A table of electron affinity, layer spacing and ionisation energy for sheets that contain tungsten

Using PBE+D3(BJ) in GPAW 26.7.0, we calculated the electron affinity, layer spacing and ionisation energy of 8 sheets that contain tungsten, and the results are listed below.

```json
[
  {"crystal": "WSe2", "form": "turned 180°, Se over Se", "electron affinity (eV)": 3.60, "layer spacing (Å)": 6.988, "ionisation energy (eV)": 5.07},
  {"crystal": "W2TeSe3", "form": "2 layers", "electron affinity (eV)": 3.42, "layer spacing (Å)": 6.429, "ionisation energy (eV)": 4.44},
  {"crystal": "W2SeS3", "form": "2 layers", "electron affinity (eV)": 4.13, "layer spacing (Å)": 6.189, "ionisation energy (eV)": 5.47},
  {"crystal": "WMoS4", "form": "2 layers", "electron affinity (eV)": 4.14, "layer spacing (Å)": 6.074, "ionisation energy (eV)": 5.37},
  {"crystal": "WS2", "form": "5 layers", "electron affinity (eV)": 4.08, "layer spacing (Å)": 6.056, "ionisation energy (eV)": 5.07},
  {"crystal": "WS3", "form": "3 layers", "electron affinity (eV)": 4.79, "layer spacing (Å)": 5.598, "ionisation energy (eV)": 5.83},
  {"crystal": "WMoO4", "form": "3 layers", "electron affinity (eV)": 5.39, "layer spacing (Å)": 5.011, "ionisation energy (eV)": 6.28},
  {"crystal": "V2WMoO10", "form": "2 layers", "electron affinity (eV)": 5.67, "layer spacing (Å)": 4.491, "ionisation energy (eV)": 5.86}
]
```

Of all entries, WSe2 has the largest layer spacing at 6.988 Å, and V2WMoO10 has the smallest layer spacing at 4.491 Å. On the whole, electron affinity and layer spacing pull in opposite directions here: where the electron affinity is larger, the layer spacing is usually smaller.

Exceptions exist. For WSe2, the electron affinity is 3.60 eV and the layer spacing 6.988 Å, for W2TeSe3 they are 3.42 eV and 6.429 Å, so the electron affinity of WSe2 is larger while its layer spacing is larger. Of the crystals listed, 3 contain selenium. Their mean layer spacing is 6.535 Å, while the others have a mean of 5.446 Å.